**A table of transverse speed of sound, Young's modulus, bulk modulus and volume per atom for crystals that contain germanium**

The table lists transverse speed of sound, Young's modulus, bulk modulus and volume per atom for 11 crystals that contain germanium. All values were obtained from PET-MAD-S 1.6+D3(BJ) calculations in UPET.

```
crystal     structure  transverse speed of sound (km/s)  Young's modulus (GPa)  bulk modulus (GPa)  volume per atom (Å³)
GeC              P3m1                               5.0                  355.1                 184                 11.80
BaScGeH         P-6m2                               2.6                   80.0                  50                 22.46
GeSnO4        P-42_1m                               4.2                  294.4                 221                 10.58
GeSnTe3S           P1                               1.6                   31.0                  19                 32.52
GeSn2N4        P2_1/m                               2.7                  111.1                 140                 15.13
GePbC2          P-4m2                               3.2                  209.8                 131                 14.91
Zn2GeSe2S2      P-42m                               2.4                   66.8                  46                 22.36
SrLi2HfGe2      P-62m                               2.8                  108.3                  57                 19.80
GeSnTeS3           P1                               1.8                   32.2                  22                 27.86
SiGe5N8         F-43m                               5.5                  458.1                 263                  9.49
Si4GeSnN8          Pm                               4.6                  234.5                 186                 11.50
```

A larger volume per atom mostly goes with a lower bulk modulus, though not in every case. This does not hold for BaScGeH and Zn2GeSe2S2: BaScGeH has the larger volume per atom (22.46 Å³ against 22.36 Å³), but its bulk modulus is higher (50 GPa against 46 GPa). The highest bulk modulus in the table belongs to SiGe5N8 (263 GPa), the lowest to GeSnTe3S (19 GPa).